Listed here are 11 crystals of space group P3m1 that contain sulfur together with their band gap, effective hole mass and effective electron mass. All values were obtained from PBEsol calculations carried out in GPAW. Structural relaxation preceded the calculations and was carried out with PBE.

\begin{tabular}{lrrr}
\hline
crystal & band gap (eV) & hole mass (mₑ) & electron mass (mₑ) \\
\hline
ZnCdHgS3 & 0.345 & 0.153 & 0.06 \\
Zn2CdHgS4 & 0.587 & 0.276 & 0.09 \\
ZnCd5SeS5 & 0.598 & 0.356 & 0.10 \\
MgZn3Te2S2 & 0.408 & 0.234 & 0.11 \\
CdZnS2 & 1.117 & 0.381 & 0.13 \\
Mg2ZnTe2S & 0.493 & 0.340 & 0.15 \\
MgZn2Cd3S6 & 1.304 & 0.400 & 0.15 \\
GePb2SeS2 & 0.449 & 0.179 & 0.21 \\
Mg6TeSe2S3 & 1.264 & 0.474 & 0.22 \\
MgPb2SeS2 & 0.523 & 0.212 & 0.26 \\
CaBe2CS & 1.158 & 0.493 & 0.60 \\
\hline
\end{tabular}

There is a general tendency for the effective hole mass to be larger when the band gap is larger. Against this tendency, the effective hole mass of MgZn2Cd3S6 is smaller than that of CaBe2CS, 0.400 mₑ as opposed to 0.493 mₑ, even though MgZn2Cd3S6 has the larger band gap of the two (1.304 eV as opposed to 1.158 eV). Among these crystals, MgZn2Cd3S6 shows the largest band gap (1.304 eV), while ZnCdHgS3 shows the smallest (0.345 eV). Calculations of this kind do not show whether all of these crystals can be made, and some of them exist only on paper.